## Calculated Young's modulus, minimum optical phonon frequency and longitudinal speed of sound of crystals of space group Cmmm

In this example we computed the Young's modulus, minimum optical phonon frequency and longitudinal speed of sound of 9 crystals of space group Cmmm. Every calculation used MACE-MPA-0 and was run in MACE.

| crystal | Young's modulus (GPa) | min. optical phonon at Γ (cm⁻¹) | longitudinal speed of sound (km/s) |
|---|---|---|---|
| NaLiTa2Se6 | 67.6 | −149.0 | 4.02 |
| LiZr2InNi | 75.8 | 66.3 | 3.83 |
| HfTiS4 | 77.6 | 64.1 | 5.12 |
| Ba2CaNb3O9 | 158.2 | −122.7 | 6.44 |
| TiCo2Mo | 167.9 | 64.0 | 5.86 |
| ErNbO4 | 200.0 | −202.9 | 6.33 |
| ScNbO4 | 210.9 | −143.6 | 7.88 |
| NaLiNb2O6 | 223.2 | −233.6 | 7.74 |
| HfWSi4 | 292.1 | 109.3 | 6.07 |

The longitudinal speed of sound and the Young's modulus tended to move together. Crystals whose longitudinal speed of sound was higher mostly had a Young's modulus that was higher. The trend breaks for Ba2CaNb3O9 and HfWSi4. Although the longitudinal speed of sound of Ba2CaNb3O9 is higher (6.44 km/s, compared with 6.07 km/s for HfWSi4), the Young's modulus of Ba2CaNb3O9 is lower (158.2 GPa, compared with 292.1 GPa). The longitudinal speed of sound was highest for ScNbO4 at 7.88 km/s and lowest for LiZr2InNi at 3.83 km/s.

In the table above, a negative phonon frequency stood for an imaginary frequency. Such a value showed that the structure was not stable in this form. We should add that not every crystal in this list is known to be makeable. Calculations like ours do not show this, and some of the crystals exist only on paper.